For 11 crystals with the wurtzite structure, the elastic constant C33, elastic constant C13 and band gap were calculated with WC using GPAW 26.7.0, and the table gives the results.

```
crystal	C33 (GPa)	C13 (GPa)	band gap (eV)
InAs	110	32	0.000
HgTe	72	27	0.000
GaAs	153	32	0.336
InP	132	38	0.622
CdTe	72	28	0.687
BP	465	29	0.867
GaP	186	41	1.255
ZnTe	102	28	1.274
AlP	173	46	1.831
BeTe	138	24	2.115
MgTe	56	27	2.395
```

Down the group, the band gap goes up and down: BP 0.867 eV, AlP 1.831 eV, GaP 1.255 eV, InP 0.622 eV. The band gap does not follow the elastic constant C13 in any clear way here.